For 15 elemental crystals, the Grüneisen parameter, density and volume per atom were computed at the PBE level with VASP 6.6.1. The values are given in the table.

```
crystal       Grüneisen parameter at 300 K  density (g/cm³)  volume per atom (Å³)
Ge (diamond)                           0.8             5.05                  23.9
Rh (fcc)                               2.3            12.18                  14.0
Li (bcc)                               0.9             0.57                  20.2
W (bcc)                                1.7            18.90                  16.2
Ir (fcc)                               2.5            21.99                  14.5
Li (hcp)                               0.8             0.57                  20.2
Pd (fcc)                               2.3            11.55                  15.3
Li (fcc)                               0.9             0.57                  20.1
Os (hcp)                               2.2            22.13                  14.3
C (diamond)                            0.8             3.50                   5.7
Cu (fcc)                               2.1             8.81                  12.0
Ta (bcc)                               1.8            16.44                  18.3
Hf (hcp)                               1.2            13.20                  22.5
Au (fcc)                               3.4            18.22                  17.9
Zr (fcc)                               1.2             6.53                  23.2
```

A higher density was, as a rule, accompanied by a larger Grüneisen parameter. The tendency did not hold for W compared with Pd: with a higher density (18.90 g/cm³ against 11.55 g/cm³), W had a smaller Grüneisen parameter, 1.7 against 2.3. The mean Grüneisen parameter was 0.9 among the 3 crystals that contain lithium and 1.9 among the others.